**Calculated elastic constant C44, volume per atom and elastic constant C12 of crystals with the fcc structure**

All values in the table are calculated. They cover the elastic constant C44, volume per atom and elastic constant C12 of 11 crystals with the fcc structure and come from LDA runs in GPAW.

| crystal | C44 (GPa) | volume per atom (Å³) | C12 (GPa) |
|---|---|---|---|
| Pb | 21.5 | 28.8 | 49 |
| Sn | 17.8 | 25.6 | 60 |
| In | 10.3 | 24.4 | 52 |
| Sc | 38.7 | 22.3 | 48 |
| Au | 40.1 | 16.9 | 184 |
| Ag | 57.9 | 16.0 | 125 |
| Ti | 57.2 | 16.0 | 112 |
| Re | 237.9 | 14.3 | 300 |
| Rh | 219.9 | 13.3 | 222 |
| Mn | 201.9 | 10.1 | 266 |
| Fe | 289.1 | 9.7 | 264 |

The volume per atom generally runs against the elastic constant C44: where one is higher, the other is usually smaller. The tendency does not hold for Pb against In: the elastic constant C44 is higher for Pb (21.5 GPa against 10.3 GPa), whereas its volume per atom is larger (28.8 Å³ against 24.4 Å³). The tendency also fails for Re and Mn, where Re has the higher elastic constant C44, at 237.9 GPa against 201.9 GPa, while its volume per atom of 14.3 Å³ is larger than the 10.1 Å³ of Mn. The largest volume per atom belongs to Pb (28.8 Å³), the smallest volume per atom to Fe (9.7 Å³).